This table contains gap between filled and empty levels, change in volume per atom and distance to the site's neighbours of 12 tellurium-doped crystals that contain sulfur. The values come from PBEsol calculations run in VASP.

```
crystal   crystal structure                      defect  gap between filled and empty levels (eV)  change in volume (%)  mean distance to neighbours (Å)
MgZn2S3                P3m1  Te-doped, cell of 48 atoms                                       1.7                 1.638                           2.6080
AlAgS2                I-42d  Te-doped, cell of 32 atoms                                       1.6                 2.339                           2.6423
Cd6SeS5                  Cm  Te-doped, cell of 24 atoms                                       0.8                 2.764                           2.7537
Ag3PS4               Pmn2_1  Te-doped, cell of 32 atoms                                       0.7                 1.443                           2.4558
PtSnS                 P2_13  Te-doped, cell of 24 atoms                                       0.5                 2.721                           2.6370
Cd4Se3S                P3m1  Te-doped, cell of 32 atoms                                       0.5                 1.265                           2.7582
KCrAs2S7                 C2  Te-doped, cell of 33 atoms                                       0.4                 3.081                           2.6441
Pb2SeS                 R-3m  Te-doped, cell of 28 atoms                                       0.2                 1.270                           3.1514
Pb4SeS3                R-3m  Te-doped, cell of 32 atoms                                       0.2                 1.063                           3.1305
Sb4AsPS4                 Cm  Te-doped, cell of 30 atoms                                       0.0                 2.430                           2.9211
CdHgSeS                 R3m  Te-doped, cell of 28 atoms                                       0.0                 1.436                           2.7697
HgS             zinc blende  Te-doped, cell of 32 atoms                                       0.0                 1.984                           2.7674
```

Similar distance to the site's neighbours does not imply similar gap between filled and empty levels: Te-doped Cd6SeS5 (2.7537 Å, 0.8 eV) and Te-doped HgS (2.7674 Å, 0.0 eV) are an example. Crystals with a larger distance to the site's neighbours tend to have a smaller gap between filled and empty levels. Compared with Te-doped PtSnS, Te-doped Cd6SeS5 has a larger distance to the site's neighbours (2.7537 Å against 2.6370 Å) but a larger gap between filled and empty levels (0.8 eV against 0.5 eV), contrary to the tendency. A second exception is Te-doped Pb2SeS against Te-doped CdHgSeS: the distance to the site's neighbours of Te-doped Pb2SeS is larger (3.1514 Å against 2.7697 Å), yet its gap between filled and empty levels is larger (0.2 eV against 0.0 eV).